This screening covered 7 single layers that contain tellurium. Their minimum direct gap and mean nearest-neighbour distance were computed with optB88-vdW in CP2K 2026.2 and are collected in the table.

| crystal | minimum direct gap (eV) | mean nearest-neighbour distance (Å) |
|---|---|---|
| MoTeS | 1.3 | 2.552 |
| W2TeSe3 | 1.4 | 2.592 |
| MoTeSe | 1.2 | 2.636 |
| WTeSe | 1.3 | 2.638 |
| In2Sb2Te5S | 0.6 | 2.866 |
| Bi2Sb2Te5S | 1.1 | 2.991 |
| GeSnBi4Te8 | 0.5 | 3.071 |

On the whole, the larger the minimum direct gap, the smaller the mean nearest-neighbour distance. Compare W2TeSe3 and MoTeS. The minimum direct gap of W2TeSe3 (1.4 eV) is larger than that of MoTeS (1.3 eV), but the mean nearest-neighbour distance of W2TeSe3 (2.592 Å) is larger than that of MoTeS (2.552 Å). GeSnBi4Te8 has the largest mean nearest-neighbour distance in the set, at 3.071 Å, while the smallest mean nearest-neighbour distance belongs to MoTeS, at 2.552 Å.